The data set covers 6 crystals of space group I-4m2 that contain arsenic. For each of them the table gives the minimum direct gap, lattice parameter a and effective hole mass, calculated with SCAN in VASP.

```
crystal    minimum direct gap (eV)  a (Å)  hole mass (mₑ)
Al3Sb2As                       1.2   4.25            0.20
Al2InAs3                       1.5   4.10            0.20
Al2GaAs3                       1.6   4.01            0.21
Al2InAsP2                      2.1   4.01            0.28
Al2GaAsP2                      2.0   3.91            0.28
Al2BAsP2                       1.1   3.65            0.31
```

Crystals with a larger lattice parameter a mostly have a smaller effective hole mass. I find the largest lattice parameter a for Al3Sb2As (4.25 Å) and the smallest lattice parameter a for Al2BAsP2 (3.65 Å).